# Calculated formation energy, volume per atom, maximum zone-centre phonon frequency without LO shift and minimum optical phonon frequency for crystals that contain carbon

Listed are 14 crystals that contain carbon. For each, formation energy, volume per atom, maximum zone-centre phonon frequency without LO shift and minimum optical phonon frequency were calculated with MACE-MPA-0, using MACE.

```
crystal    structure  formation energy (eV/atom)  volume per atom (Å³)  max. phonon at Γ, no LO shift (cm⁻¹)  min. optical phonon at Γ (cm⁻¹)
TiC3O8          C2/m                     -0.4304                 9.809                                1070.7                             -715
RuPC            Pmm2                      0.4005                11.341                                 517.3                             -120
TaMoC2          C2/m                     -0.2825                10.977                                 662.8                              -53
Hf3V3C4         P3m1                     -0.4608                13.199                                 588.2                              -52
Ge5C7           P3m1                      0.7752                11.643                                1009.1                               35
SiCO4             Cc                     -1.9563                11.110                                1193.6                               48
Hf3CN2         P-3m1                     -1.5908                11.870                                 509.7                               64
HfSi5C6           Pm                     -0.0993                11.449                                 791.7                               67
W2SiC           Pmm2                      0.2054                13.266                                 372.2                               71
TiCdCo6C2     P4/mmm                     -0.0778                10.845                                 610.2                               92
Si3Sn2C5          Cm                      0.1796                12.609                                 747.5                              107
Zr3TaC4        P-6m2                     -0.5643                14.613                                 541.2                              118
CrMoCN          P3m1                     -0.2077                 9.240                                 605.3                              148
ZrAlCN           R3m                     -0.7700                11.122                                 622.1                              160
```

No clear dependence of formation energy on minimum optical phonon frequency is apparent in these data.

Phonon frequencies below zero in the table are imaginary frequencies written with a minus sign. Their presence means the structure is not stable as given. These calculations do not show whether all of these crystals can be made. Some exist only on paper.